Computed volume per atom, density and density of states near the Fermi level across crystals that contain cadmium

For 10 crystals that contain cadmium, the table gives volume per atom, density and density of states near the Fermi level. The values come from PBEsol calculations that I run in GPAW 26.7.0. I include the mean atomic mass for comparison, but it comes straight from the formula, not from the calculations.

```
crystal,mean atomic mass (u),volume per atom (Å³),density (g/cm³),DOS within 0.2 eV of the Fermi level (states/eV per atom)
SrCd2S3 (Cmmm),68.1,25.1,4.50,0.152
TiCdSO2 (P4/mmm),44.9,14.5,5.16,0.134
Ca3Hf3Cd2C2 (P-4m2),90.5,20.7,7.26,0.868
Mg2CdSnS4 (P4/mmm),51.0,19.8,4.27,0.082
MgSc2V2Cd (Cmmm),54.8,18.6,4.89,0.690
CdSnSe2 (P4/mmm),97.3,24.1,6.71,0.202
Cd2Sn2Te3S (Pmmm),109.6,26.9,6.77,0.221
LiCdAg2 (Heusler),83.8,16.9,8.26,0.299
Cd6SbAs3 (R-3m),102.1,26.3,6.46,0.261
MgCdAg2 (Heusler),88.1,17.8,8.23,0.261
```

- Of all the crystals here, Cd2Sn2Te3S comes out with the largest volume per atom (26.9 Å³), while TiCdSO2 has the smallest (14.5 Å³).
- As a rule, though not a strict one, a crystal with a higher mean atomic mass also has a larger volume per atom.
- LiCdAg2 and Mg2CdSnS4 go against this: LiCdAg2 has the higher mean atomic mass (83.8 u against 51.0 u), yet its volume per atom is smaller, 16.9 Å³ against 19.8 Å³.